Calculated Poisson's ratio, minimum optical phonon frequency, volume per atom and longitudinal speed of sound are given for 11 crystals of space group R3m. The calculations were done with GFN1-xTB in tblite 0.8.0.

\begin{tabular}{lrrrr}
\hline
crystal & Poisson's ratio & min. optical phonon at Γ (cm⁻¹) & volume per atom (Å³) & longitudinal speed of sound (km/s) \\
\hline
Al7AsP6 & 0.2748 & 44 & 21.5 & 6.877 \\
AlB4As4N & 0.2122 & 75 & 12.8 & 7.516 \\
Si3Ge5Sn2 & 0.3072 & 28 & 25.1 & 4.874 \\
Al4Ga3As7 & 0.3005 & 29 & 22.6 & 4.784 \\
Si2Ge2Sn & 0.3246 & 27 & 24.7 & 4.941 \\
Al3GaInP5 & 0.2898 & 45 & 22.6 & 6.116 \\
Ga7SbAs5P & 0.2998 & 23 & 24.5 & 4.358 \\
Ga2In3As4P & 0.3698 & 11 & 25.4 & 3.927 \\
AlGa4As5 & 0.2804 & 36 & 23.6 & 4.478 \\
AlB4N5 & 0.2088 & 163 & 6.9 & 13.066 \\
Al3Ga2As3P2 & 0.2861 & 39 & 22.2 & 5.345 \\
\hline
\end{tabular}

Crystals with a higher minimum optical phonon frequency mostly have a higher longitudinal speed of sound as well. This is a tendency, not a strict rule. One exception is AlGa4As5 compared with Si2Ge2Sn: AlGa4As5 has the higher minimum optical phonon frequency of the two (36 cm⁻¹ against 27 cm⁻¹), yet its longitudinal speed of sound is lower (4.478 km/s against 4.941 km/s). If only the 6 crystals that contain gallium are taken, the mean longitudinal speed of sound is 4.835 km/s. For the others, the mean is 7.455 km/s.